**Minimum optical phonon frequency, volume per atom, elastic constant C33 and maximum zone-centre phonon frequency without LO shift for a set of crystals that contain yttrium**

The table lists 11 crystals that contain yttrium with their minimum optical phonon frequency, volume per atom, elastic constant C33 and maximum zone-centre phonon frequency without LO shift, all calculated with PET-OMAD-S in UPET 0.3.1.

```
crystal             min. optical phonon at Γ (cm⁻¹)  volume per atom (Å³)  C33 (GPa)  max. phonon at Γ, no LO shift (cm⁻¹)
Cs2YAgI6 (P4/mmm)                             13.78                  43.1         17                                 171.2
LuYMg6 (P4/mmm)                               37.96                  24.3         42                                 218.7
LaYS3 (P3m1)                                  80.29                  24.3         79                                 275.7
Y6AlPbC2 (P4/mmm)                             73.72                  22.8        181                                 504.5
Y6SiPbC2 (P4/mmm)                             75.14                  22.2        190                                 508.9
YTaS2 (R-3m)                                 −52.20                  17.5        163                                 332.7
YZn5 (P6/mmm)                                 78.86                  16.2        167                                 248.8
YSc2In2N5 (R-3m)                              82.56                  12.3        339                                 615.1
Y2Sc2GaN5 (I4/mmm)                          −186.38                  12.3        376                                 759.8
Y2ScAlN4 (R3m)                               115.14                  12.0        390                                 646.5
YScGaN3 (P3m1)                                93.83                  11.6        366                                 627.2
```

As a tendency, the crystals with the higher elastic constants C33 are those with the smaller volumes per atom, with some exceptions. Compare Y6AlPbC2 and YTaS2: the elastic constant C33 is 181 GPa for Y6AlPbC2 and 163 GPa for YTaS2, while the volume per atom is 22.8 Å³ and 17.5 Å³. So here the higher elastic constant C33 goes with the larger volume per atom.

The tendency also breaks for Y6SiPbC2 and YZn5. The elastic constant C33 is higher for Y6SiPbC2 (190 GPa) than for YZn5 (167 GPa), yet the volume per atom is larger for Y6SiPbC2 (22.2 Å³) than for YZn5 (16.2 Å³). The largest volume per atom in the set belongs to Cs2YAgI6 at 43.1 Å³, the smallest to YScGaN3 at 11.6 Å³. The mean volume per atom is 12.1 Å³ for the 4 crystals that contain scandium and 24.3 Å³ for those that do not. The phonon frequencies below follow the common convention that an imaginary frequency is printed as a negative number. If such a value occurs, the structure is unstable in the form shown.